### Point defects in crystals that contain indium and their calculated maximum shift of a host atom, outward shift of the neighbours and defect formation energy

Each row is one of 8 point defects in crystals that contain indium, and the columns give the maximum shift of a host atom, outward shift of the neighbours and defect formation energy. The numbers are calculated, using PBEsol as implemented in VASP.

<table>
<tr><th>crystal</th><th>crystal structure</th><th>defect</th><th>max. shift of a host atom (Å)</th><th>mean outward shift of neighbours (Å)</th><th>defect formation energy (eV)</th></tr>
<tr><td>MnInO3</td><td>P6_3/mmc</td><td>Mn vacancy, cell of 29 atoms</td><td>0.404</td><td>0.285</td><td>2.993</td></tr>
<tr><td>ScInSi2O7</td><td>C2</td><td>O vacancy (site 2 of 4), cell of 32 atoms</td><td>0.866</td><td>0.202</td><td>4.888</td></tr>
<tr><td>Ga2InBi2Sb</td><td>P3m1</td><td>Bi-on-In antisite, cell of 24 atoms</td><td>0.223</td><td>0.165</td><td>1.031</td></tr>
<tr><td>AlGaIn6N8</td><td>P3m1</td><td>N vacancy (site 1 of 4), cell of 31 atoms</td><td>0.321</td><td>-0.014</td><td>2.214</td></tr>
<tr><td>In2Ge2O7</td><td>Fd-3m</td><td>O vacancy (4-fold site), cell of 43 atoms</td><td>0.077</td><td>-0.077</td><td>4.131</td></tr>
<tr><td>Al2GaIn2P5</td><td>Imm2</td><td>Al-on-In antisite, cell of 30 atoms</td><td>0.150</td><td>-0.135</td><td>-0.709</td></tr>
<tr><td>AlGaIn2AsP3</td><td>Amm2</td><td>P vacancy (next to 1 Al, 1 Ga and 2 In), cell of 31 atoms</td><td>0.575</td><td>-0.158</td><td>2.727</td></tr>
<tr><td>GaInP2</td><td>R3m</td><td>In vacancy, cell of 27 atoms</td><td>0.480</td><td>-0.376</td><td>3.697</td></tr>
</table>

The outward shift of the neighbours spans from -0.376 Å for the In vacancy in GaInP2 up to 0.285 Å for the Mn vacancy in MnInO3. In this table there is no clear connection between the outward shift of the neighbours and the defect formation energy. The 3 crystals that contain phosphorus have a mean outward shift of the neighbours of -0.223 Å. For the rest, the mean is 0.112 Å.

We treat the defects as neutral, and the energies refer to exchanging atoms with the pure elements.